Crystals of space group C222 that contain oxygen: lattice parameter b and lattice parameter a

For 11 crystals of space group C222 that contain oxygen, I calculated the lattice parameter b and lattice parameter a with PET-OMat-S in UPET 0.3.1. The results are in the table below.

```json
[
  {"crystal": "TiSi2O6", "b (Å)": 9.5047, "a (Å)": 5.1768},
  {"crystal": "HfSi2O6", "b (Å)": 9.9080, "a (Å)": 5.2031},
  {"crystal": "ZrTi2VO8", "b (Å)": 9.9884, "a (Å)": 5.4515},
  {"crystal": "ZrSi2O6", "b (Å)": 9.9913, "a (Å)": 5.1848},
  {"crystal": "ZrTi2MoO8", "b (Å)": 10.0598, "a (Å)": 5.5432},
  {"crystal": "ZrHfV2O8", "b (Å)": 10.1714, "a (Å)": 5.5176},
  {"crystal": "ZrHfGe2O8", "b (Å)": 10.2806, "a (Å)": 5.4491},
  {"crystal": "HfV2O6", "b (Å)": 10.3208, "a (Å)": 5.6708},
  {"crystal": "ZrHf2TiO8", "b (Å)": 10.4388, "a (Å)": 5.5991},
  {"crystal": "ZrHfMo2O8", "b (Å)": 10.4766, "a (Å)": 5.6529},
  {"crystal": "WGe2O6", "b (Å)": 11.7983, "a (Å)": 5.6611}
]
```

The largest lattice parameter a belongs to HfV2O6 (5.6708 Å), and the smallest lattice parameter a to TiSi2O6 (5.1768 Å). Crystals with a larger lattice parameter b tend, on the whole, to have a larger lattice parameter a as well. This does not hold for ZrHfGe2O8 and ZrTi2MoO8. The lattice parameter b of ZrHfGe2O8 is larger, at 10.2806 Å against 10.0598 Å, but its lattice parameter a is smaller, at 5.4491 Å against 5.5432 Å. Taking separately the 3 crystals that contain silicon, I find a mean lattice parameter a of 5.1882 Å, compared with 5.5682 Å for the other crystals. In the series TiSi2O6 5.1768 Å, ZrSi2O6 5.1848 Å, HfSi2O6 5.2031 Å, where only one element changes down a group of the periodic table, the lattice parameter a rises at each step.

Please bear in mind that some of these crystals exist only on paper, and calculations of this kind cannot show whether all of them can be made.